### Calculated ionisation energy, electron affinity and band gap for films that contain copper

Calculated ionisation energy, electron affinity and band gap for 19 films that contain copper (PBE, CP2K 2026.2). All crystal structures had first been relaxed with PBEsol.

| crystal | crystal structure | film | ionisation energy (eV) | electron affinity (eV) | band gap (eV) |
|---|---|---|---|---|---|
| Li3Mg4CuN4(101) | – | 12 Å, Cu at the surface | 3.493 | 2.239 | 1.25 |
| Sr2CuO3(010) | Immm | 7.8 Å | 3.606 | 2.837 | 0.77 |
| Cs2NbCuSe4(100) | Fddd | 5.7 Å | 3.807 | 3.558 | 0.25 |
| SrCuSb(11-20) | P6_3/mmc | 4.5 Å | 3.832 | 2.747 | 1.09 |
| CaCuP(11-20) | P6_3/mmc | 6.0 Å | 4.155 | 3.634 | 0.52 |
| CuScO2(11-20) | P6_3/mmc | 8.0 Å | 4.187 | 2.072 | 2.11 |
| ScIn2Cu3O6(010) | C2/m | 14.8 Å | 4.284 | 3.673 | 0.61 |
| AlInCu2O4(11-20) | R-3m | 7.7 Å | 4.387 | 4.183 | 0.20 |
| AlGaCu2O4(11-20) | P-3m1 | 5.8 Å | 4.686 | 3.769 | 0.92 |
| Cu2O(111) | Pn-3m | 7.3 Å | 4.884 | 4.290 | 0.59 |
| GaCuTeSe(010) | Cc | 8.2 Å | 4.940 | 3.921 | 1.02 |
| AlIn2Cu3O6(100) | C2/m | 15.2 Å | 4.960 | 4.576 | 0.38 |
| CuCl(10-10) | wurtzite | 6.4 Å | 5.000 | 3.632 | 1.37 |
| CuAgSnSe3(010) | Cm | 4.1 Å | 5.084 | 4.468 | 0.62 |
| InCuSe2(110) | I-42d | 6.1 Å | 5.103 | 4.437 | 0.67 |
| Al2CuSiN4(11-20) | P-6m2 | 6.3 Å | 5.231 | 4.760 | 0.47 |
| CuAgS(100) | Cmcm | 7.8 Å | 5.490 | 3.982 | 1.51 |
| CuBS2(110) | I-42d | 5.3 Å | 5.605 | 4.467 | 1.14 |
| NbCuO3(11-20) | R-3c | 5.1 Å | 5.818 | 4.145 | 1.67 |

The electron affinity broadly follows the ionisation energy: a higher ionisation energy usually comes with a larger electron affinity. NbCuO3(11-20) goes against this: its ionisation energy is higher than that of AlIn2Cu3O6(100) (5.818 eV against 4.960 eV), yet its electron affinity of 4.145 eV is smaller than the 4.576 eV of AlIn2Cu3O6(100). CaCuP(11-20) and CuScO2(11-20) have nearly the same ionisation energy (4.155 eV and 4.187 eV) but clearly different electron affinities (3.634 eV and 2.072 eV). Mean electron affinity: 4.322 eV for the 4 crystals that contain aluminium, 3.607 eV for the rest.